### Longitudinal speed of sound, lattice thermal conductivity at 300 K, estimated Vickers hardness and maximum zone-centre phonon frequency without LO shift of crystals of space group Imm2

Calculations with PET-MAD-S 1.6, run in UPET, supply the longitudinal speed of sound, lattice thermal conductivity at 300 K, estimated Vickers hardness and maximum zone-centre phonon frequency without LO shift of the 13 crystals of space group Imm2 in the table.

```
crystal      longitudinal speed of sound (km/s)  lattice thermal conductivity at 300 K (W/(m K))  estimated Vickers hardness (GPa)  max. phonon at Γ, no LO shift (cm⁻¹)
Ga2In3N5                                  6.137                                             57.5                             10.92                                661.27
Al2Ga2InP5                                6.124                                             29.8                              6.66                                455.22
Al2GaP3                                   7.002                                             42.5                              7.26                                437.77
Al3AsP2                                   6.908                                             53.0                              6.79                                429.65
Al2Ga2InAs5                               4.872                                             19.6                              5.55                                381.97
Ga2In3P5                                  5.126                                             35.3                              5.68                                362.83
GaIn2P3                                   5.071                                             39.8                              5.53                                357.90
Al5Sb2As3                                 5.180                                             30.9                              5.22                                355.65
Ga5As4P                                   4.890                                             27.6                              6.33                                344.00
In5As4P                                   4.092                                             21.5                              3.76                                307.69
Ga3Sb2As                                  4.237                                             22.1                              5.06                                250.61
Ga2In3As5                                 4.246                                             14.8                              4.65                                245.73
In3Sb2As                                  3.658                                             11.2                              3.24                                207.54
```

The estimated Vickers hardness ranges from 3.24 GPa for In3Sb2As to 10.92 GPa for Ga2In3N5. The maximum zone-centre phonon frequency without LO shift and the estimated Vickers hardness mostly rise together in this table. Al2Ga2InAs5 and Ga5As4P run against this trend: Al2Ga2InAs5 has the higher maximum zone-centre phonon frequency without LO shift (381.97 cm⁻¹ against 344.00 cm⁻¹), yet its estimated Vickers hardness is lower, 5.55 GPa against 6.33 GPa. Replacing one element by the next in its group lowers the estimated Vickers hardness each time: Ga2In3N5 10.92 GPa, Ga2In3P5 5.68 GPa, Ga2In3As5 4.65 GPa. The 8 crystals that contain arsenic have a mean estimated Vickers hardness of 5.08 GPa, the others one of 7.21 GPa.